### Mean nearest-neighbour distance, Young's modulus, bulk modulus and maximum zone-centre phonon frequency without LO shift in a set of crystals of space group Fm-3m

The table lists 11 crystals of space group Fm-3m with their mean nearest-neighbour distance, Young's modulus, bulk modulus and maximum zone-centre phonon frequency without LO shift. All values were calculated with PET-MAD-S 1.6 in UPET 0.3.1.

| crystal | mean nearest-neighbour distance (Å) | Young's modulus (GPa) | bulk modulus (GPa) | max. phonon at Γ, no LO shift (cm⁻¹) |
|---|---|---|---|---|
| In2SnF6 | 2.219 | 21.3 | 25.29 | 556 |
| Cs2CdPbH6 | 2.320 | 47.6 | 30.00 | 940 |
| Li6CdCl8 | 2.592 | 47.5 | 31.26 | 398 |
| Ba2MgWS6 | 2.601 | 86.4 | 66.49 | 460 |
| Y6GaInC2 | 2.642 | 153.6 | 87.94 | 522 |
| K2AgWCl6 | 2.678 | 27.0 | 31.97 | 348 |
| AlPt7 | 2.773 | 178.9 | 224.89 | 212 |
| Li3Hg | 2.812 | 19.5 | 27.57 | 355 |
| Nb3Al | 2.831 | 66.0 | 141.36 | 298 |
| Li6MgI8 | 2.965 | 30.6 | 19.11 | 296 |
| K2SnI6 | 3.141 | 12.7 | 11.81 | 162 |

The highest maximum zone-centre phonon frequency without LO shift belongs to Cs2CdPbH6, with 940 cm⁻¹. The lowest maximum zone-centre phonon frequency without LO shift belongs to K2SnI6, with 162 cm⁻¹. On the whole, a crystal with a higher maximum zone-centre phonon frequency without LO shift has a smaller mean nearest-neighbour distance. This is a tendency, not a law. Compare Y6GaInC2 and Li6CdCl8. Y6GaInC2 has the higher maximum zone-centre phonon frequency without LO shift, 522 cm⁻¹ against 398 cm⁻¹. But its mean nearest-neighbour distance, 2.642 Å, is larger than the 2.592 Å of Li6CdCl8.